The following 10 films that contain magnesium were calculated with PBE+D3 in CP2K 2026.2. The table gives their electron affinity, ionisation energy and minimum direct gap. The calculations use geometries relaxed earlier with PBEsol.

| crystal | crystal structure | film | electron affinity (eV) | ionisation energy (eV) | minimum direct gap (eV) |
|---|---|---|---|---|---|
| Mg5Zn2O7(100) | C2/m | 9.4 Å | 2.54 | 4.57 | 2.78 |
| MgSiN2(100) | Pna2_1 | 13.2 Å | 2.61 | 4.87 | 2.38 |
| MgZnO2(110) | P4/mmm | 8.5 Å | 3.34 | 4.63 | 2.74 |
| MgSiO3(001) | C2/c | 9.8 Å | 3.35 | 6.30 | 3.07 |
| Mg2ZnO3(11-20) | P-3m1 | 4.5 Å | 3.82 | 4.17 | 0.39 |
| MgZn3O4(11-20) | P3m1 | 4.9 Å | 3.96 | 5.86 | 1.91 |
| Mg2ZnS3(11-20) | P-3m1 | 9.1 Å | 4.02 | 5.03 | 1.02 |
| MgGeAsP(11-20) | R3m | 4.0 Å | 4.35 | 5.66 | 1.34 |
| MgZn5O6(10-10) | P31m | 9.7 Å | 4.72 | 6.32 | 1.61 |
| Mg2SiSnN4(100) | I-4 | 9.4 Å | 5.11 | 5.27 | 0.21 |

Mg2SiSnN4(100) shows the largest electron affinity in the table (5.11 eV). The smallest electron affinity belongs to Mg5Zn2O7(100) (2.54 eV). As a rule, the electron affinity falls as the minimum direct gap rises, although individual crystals deviate. One exception is MgZn5O6(10-10) compared with Mg2ZnO3(11-20). Its minimum direct gap of 1.61 eV exceeds the 0.39 eV of Mg2ZnO3(11-20), while its electron affinity of 4.72 eV is larger than the 3.82 eV of Mg2ZnO3(11-20). The comparison of MgSiO3(001) with MgSiN2(100) gives another exception. Although MgSiO3(001) has a larger minimum direct gap (3.07 eV versus 2.38 eV), its electron affinity is larger: 3.35 eV against 2.61 eV for MgSiN2(100).